The table lists the ionisation energy, mean nearest-neighbour distance and band gap of 8 films with (110) faces, which we calculate with LDA in the unnamed plane-wave code.

| crystal | crystal structure | film | ionisation energy (eV) | mean nearest-neighbour distance (Å) | band gap (eV) |
|---|---|---|---|---|---|
| BN(110) | zinc blende | 7.6 Å | 6.8 | 1.4987 | 2.3 |
| MgV2O6(110) | C2/m | 12.7 Å | 7.6 | 1.7266 | 2.5 |
| TiO2(110) | rutile | 12.9 Å | 7.7 | 1.8499 | 2.1 |
| CaF2(110) | fluorite | 3.8 Å | 7.6 | 2.1764 | 6.2 |
| Ga2SbAs(110) | – | 9 Å, As at the surface | 4.9 | 2.4952 | 0.6 |
| AlAgTe2(110) | I-42d | 6.6 Å | 5.6 | 2.5934 | 0.6 |
| GaSb(110) | zinc blende | 17.1 Å | 4.6 | 2.6106 | 0.4 |
| PbTe(110) | rock salt | 13.5 Å | 4.9 | 3.0374 | 0.6 |

We see band gap and ionisation energy move together in most rows: a crystal with a larger band gap usually has a higher ionisation energy. The tendency does not hold for MgV2O6(110) and TiO2(110). Although MgV2O6(110) has the larger band gap of the two, 2.5 eV against 2.1 eV, its ionisation energy of 7.6 eV is lower than the 7.7 eV of TiO2(110).